# A comparison of bulk modulus, volume per atom, estimated Vickers hardness and formation energy among crystals that contain arsenic

The following table summarises calculated bulk modulus, volume per atom, estimated Vickers hardness and formation energy for 11 crystals that contain arsenic, obtained with PET-MAD-S 1.6 in UPET.

| crystal | structure | bulk modulus (GPa) | volume per atom (Å³) | estimated Vickers hardness (GPa) | formation energy (eV/atom) |
|---|---|---|---|---|---|
| In3As2P | Imm2 | 58.56 | 27.482 | 3.9 | -0.3773 |
| Ga3In3Sb2As4 | Cm | 52.91 | 27.613 | 4.3 | -0.3101 |
| GaIn2As3 | P3m1 | 57.39 | 26.590 | 4.3 | -0.3767 |
| Al5In2Sb4AsP2 | Cm | 56.91 | 27.015 | 4.6 | -0.3463 |
| Al3Sb2As | Imm2 | 55.40 | 27.200 | 4.8 | -0.3595 |
| Al5InSb2As4 | Pm | 58.97 | 25.908 | 4.8 | -0.4249 |
| AlGa3Sb2As2 | Amm2 | 56.68 | 25.839 | 5.2 | -0.3341 |
| Al5Sb2As3 | Imm2 | 59.65 | 25.417 | 5.2 | -0.4464 |
| Al5InAs5P | Pm | 67.13 | 23.353 | 5.7 | -0.5771 |
| Al2GaIn3As3N3 | Cm | 90.68 | 18.853 | 6.5 | -0.3490 |
| GaB6Sb2As5 | R3m | 110.45 | 16.155 | 12.9 | 0.0682 |

Of the crystals listed, GaB6Sb2As5 has the highest estimated Vickers hardness (12.9 GPa), while the lowest estimated Vickers hardness belongs to In3As2P (3.9 GPa). In these crystals, a higher estimated Vickers hardness generally goes along with a smaller volume per atom.

A counterexample is provided by Al3Sb2As, whose estimated Vickers hardness of 4.8 GPa is higher than the 4.3 GPa of GaIn2As3, while its volume per atom of 27.200 Å³ is larger than that of GaIn2As3, which is 26.590 Å³. Averaged over the 7 crystals that contain indium, the estimated Vickers hardness is 4.9 GPa, compared with 7.0 GPa for the others.